### Table: minimum optical phonon frequency, maximum zone-centre phonon frequency without LO shift and volume per atom of crystals of three elements

Below are the minimum optical phonon frequency, maximum zone-centre phonon frequency without LO shift and volume per atom of 9 crystals of three elements. None of these values is measured: each was calculated with PBEsol, using SIESTA.

| crystal | structure | min. optical phonon at Γ (cm⁻¹) | max. phonon at Γ, no LO shift (cm⁻¹) | volume per atom (Å³) |
|---|---|---|---|---|
| NbMo3O8 | C2/m | -379 | 723 | 11.045 |
| Y3Sc2N5 | R-3m | 97 | 588 | 13.096 |
| BaSnO3 | cubic perovskite | 121 | 618 | 14.341 |
| LiCdAg2 | Heusler | 106 | 324 | 16.844 |
| Li6BiP | P-6m2 | 80 | 492 | 17.798 |
| KZn2Al2 | I4/mmm | 73 | 285 | 21.332 |
| K3AuO | Pm-3m | 55 | 252 | 27.887 |
| Cd3HgSe4 | P3m1 | 20 | 204 | 28.657 |
| AlGaBi2 | P-4m2 | 34 | 290 | 32.442 |

On the whole, the maximum zone-centre phonon frequency without LO shift is lower where the volume per atom is larger. AlGaBi2 and K3AuO go against this tendency. The volume per atom is larger for AlGaBi2 (32.442 Å³) than for K3AuO (27.887 Å³), whereas the maximum zone-centre phonon frequency without LO shift of AlGaBi2, 290 cm⁻¹, is higher than that of K3AuO, 252 cm⁻¹. The largest volume per atom here is that of AlGaBi2, 32.442 Å³, and the smallest is found for NbMo3O8, 11.045 Å³. Any negative entries in the phonon table should be read as imaginary frequencies. Where one appears, the structure is not stable in the form given.